I calculated the density of states near the Fermi level and volume per atom for 11 crystals of space group Imma with r2SCAN, using VASP, and put the results in the table below. The mean atomic mass doesn't come out of the calculations at all. It is fixed by the formula.

| crystal | DOS within 0.2 eV of the Fermi level (states/eV per atom) | mean atomic mass (u) | volume per atom (Å³) |
|---|---|---|---|
| LaGa2 | 0.57 | 93 | 22.88 |
| LaZn2 | 0.80 | 90 | 22.06 |
| ZrWMo | 0.46 | 124 | 18.43 |
| In2TeN | 0.43 | 93 | 28.65 |
| LaFeCo | 0.80 | 85 | 17.26 |
| Zn3SiO | 0.15 | 48 | 14.58 |
| ScFeCo | 0.52 | 53 | 14.23 |
| TaRu | 0.56 | 141 | 15.94 |
| YFeCo | 0.50 | 68 | 16.09 |
| MnRu | 0.71 | 78 | 13.75 |
| BaYO3 | 1.36 | 55 | 16.80 |

As far as this table goes, the volume per atom doesn't follow the density of states near the Fermi level in any consistent way. Of all the crystals listed, BaYO3 has the highest density of states near the Fermi level and Zn3SiO the lowest density of states near the Fermi level: 1.36 states/eV per atom and 0.15 states/eV per atom, respectively.